The density of states near the Fermi level, Fermi velocity and product of resistivity and mean free path of 8 elemental crystals are shown below. They were computed with Elk 10.4.9 at the LDA level. All structures were first relaxed with PBEsol. The values were then calculated on these structures.

| crystal | structure | DOS within 0.2 eV of the Fermi level (states/eV per atom) | mean Fermi velocity (×10⁵ m/s) | resistivity × mean free path (×10⁻¹⁶ Ω m²) |
|---|---|---|---|---|
| Ca | bcc | 1.516 | 2.9 | 21.132 |
| Ta | bcc | 1.323 | 6.1 | 4.096 |
| Sr | bcc | 1.073 | 2.9 | 32.023 |
| Nb | bcc | 1.474 | 5.7 | 3.812 |
| Mo | bcc | 0.623 | 8.0 | 5.800 |
| In | I4/mmm | 0.442 | 15.1 | 7.072 |
| W | bcc | 0.468 | 8.3 | 7.528 |
| Na | bcc | 0.455 | 10.8 | 13.936 |

The table shows a tendency. The higher the density of states near the Fermi level, the lower the Fermi velocity, in most cases. The tendency does not hold for Nb and Sr. The density of states near the Fermi level of Nb is higher: 1.474 states/eV per atom against 1.073 states/eV per atom. But its Fermi velocity is higher: 5.7 ×10⁵ m/s against 2.9 ×10⁵ m/s.